### Table of band gap, ionisation energy and electron affinity for films that contain gallium

For each of 11 films that contain gallium, the table gives the band gap, ionisation energy and electron affinity as calculated with WC in GPAW 26.7.0. The geometries were taken from a prior relaxation with r2SCAN.

```
crystal         crystal structure    film  band gap (eV)  ionisation energy (eV)  electron affinity (eV)
Ga2PN(11-20)                 P3m1   3.5 Å            2.3                     5.5                   3.192
Ga2InP3(110)               Cmc2_1   3.9 Å            2.2                     5.7                   3.546
Ga2In3As5(100)               Imm2   8.4 Å            1.1                     4.9                   3.836
GaCuS2(110)                 I-42d   7.5 Å            1.5                     5.4                   3.916
GaInP2(11-20)                P3m1  10.0 Å            1.4                     5.3                   3.926
Ga3AsN2(010)               Cmc2_1   8.9 Å            1.2                     5.2                   4.032
GaIn2P3(010)                 Imm2  18.2 Å            1.0                     5.0                   4.038
GaSb(10-10)              wurtzite  11.2 Å            0.4                     4.5                   4.103
Ga2AsN(11-20)                 R3m   5.4 Å            0.3                     4.9                   4.548
GaInAsN(11-20)               P3m1   5.6 Å            0.5                     5.2                   4.701
GaTlSe2(100)               I4/mcm   8.0 Å            0.8                     5.7                   4.869
```

The table shows a broad inverse relation between electron affinity and band gap: a larger electron affinity usually accompanies a smaller band gap. A deviation: GaInP2(11-20) has electron affinity 3.926 eV and band gap 1.4 eV, while Ga2In3As5(100) has electron affinity 3.836 eV and band gap 1.1 eV. Although the electron affinity of GaInP2(11-20) is larger, its band gap is larger. No crystal in the table exceeds Ga2PN(11-20) in band gap (2.3 eV), and none falls below Ga2AsN(11-20) (0.3 eV).